**Crystals that contain germanium, band gaps**

Calculated values of the band gaps follow for 11 crystals that contain germanium. The method is G0W0@PBE, and the program is VASP 6.6.1. The crystal structures had been relaxed with rVV10 beforehand. Unlike the other columns, the mean atomic mass is fixed by the chemical formula.

| crystal | structure | mean atomic mass (u) | band gap (eV) |
|---|---|---|---|
| SiGeP2 | P3m1 | 41 | 1.5 |
| Ge2SeS | Pmc2_1 | 64 | 1.5 |
| Ge2SeS | P2_1/m | 64 | 1.5 |
| Sc2Ge2Se5 | P-3m1 | 70 | 1.2 |
| GeSe | Pnma | 76 | 1.1 |
| Ge2TeS | P2_1/m | 76 | 0.4 |
| GeSnSe2 | Pmn2_1 | 87 | 0.8 |
| Sc2Ge2Te5 | P-3m1 | 97 | 1.1 |
| GeTe | R3m | 100 | 0.8 |
| Y2Ge2Te5 | P-3m1 | 107 | 1.3 |
| Ge2Sb2Te5 | P-3m1 | 114 | 0.5 |

For the 5 crystals that contain tellurium, the band gap averages 0.8 eV, compared with 1.3 eV for all others. In most cases, a crystal whose mean atomic mass is higher has a smaller band gap. An exception: Y2Ge2Te5, with a higher mean atomic mass than Ge2TeS (107 u against 76 u), has a band gap of 1.3 eV, which is larger than the 0.4 eV of Ge2TeS.